The 11 sheets that contain selenium in the table below are compared by their energy above the bulk, layer spacing and electron affinity, which were computed with Quantum ESPRESSO at the rev-vdW-DF2 level.

```
crystal,form,energy above the bulk (J/m²),layer spacing (Å),electron affinity (eV)
ZrSe2,2 layers,0.34,6.1772,5.390
WSe2,3 layers,0.37,6.5820,3.981
PtSeS,2 layers,0.41,5.1395,4.942
ZrSn2Se6,2 layers,0.30,6.1719,5.841
ZrHfSe3S,2 layers,0.32,6.1412,5.401
SnSe,2 layers,0.48,5.8156,3.725
Ge2Sb2Se5,2 layers,0.32,16.0520,4.904
ZrHf2Se5S,2 layers,0.32,6.1581,5.266
MoSe2,3 layers,0.37,6.5585,4.262
InSe,3 layers,0.42,4.6209,4.372
Bi2Se3,3 layers,0.32,9.6497,5.355
```

There is a tendency in the table for a higher energy above the bulk to go together with a smaller electron affinity, even if not every crystal fits it. When ZrSe2 and Ge2Sb2Se5 are compared, the tendency is reversed: ZrSe2 has the higher energy above the bulk, 0.34 J/m² against 0.32 J/m², yet its electron affinity is larger, 5.390 eV against 4.904 eV. Among the 4 crystals that contain zirconium, the energy above the bulk averages 0.32 J/m², whereas the other crystals average 0.38 J/m².